## Volume per atom and formation energy for a set of crystals of space group P-3m1 that contain nitrogen

The volume per atom and formation energy of 9 crystals of space group P-3m1 that contain nitrogen were computed with MACE, using MACE-MPA-0, and are shown in the following table. The mean atomic mass is given by the formula of each crystal and was not computed.

| crystal | volume per atom (Å³) | formation energy (eV/atom) | mean atomic mass (u) |
|---|---|---|---|
| Hf4Mo2BN | 16.074 | -0.38 | 116.3 |
| TaMoN2 | 10.522 | -0.66 | 76.2 |
| TaNb2N3 | 11.052 | -0.94 | 68.1 |
| Ti2WN3 | 9.764 | -1.19 | 53.6 |
| Ti2MoN3 | 9.791 | -1.25 | 39.0 |
| HfNb2N3 | 11.209 | -1.26 | 67.7 |
| Ti2CrN3 | 9.100 | -1.34 | 31.6 |
| ZrHfNbN3 | 11.601 | -1.52 | 67.4 |
| Zr2HfCN2 | 12.291 | -1.53 | 66.8 |

No crystal in the table exceeds the volume per atom of Hf4Mo2BN, which is 16.074 Å³, and none falls below that of Ti2CrN3, which is 9.100 Å³. If one sorts the crystals by mean atomic mass, the volume per atom mostly increases along with it: a higher mean atomic mass tends to come with a larger volume per atom. Compare TaMoN2 with Zr2HfCN2. The mean atomic mass of TaMoN2 is higher (76.2 u against 66.8 u), while its volume per atom is smaller (10.522 Å³ against 12.291 Å³), contrary to the tendency.

These calculations say nothing about whether all of the crystals can be made, and several of them exist only on paper.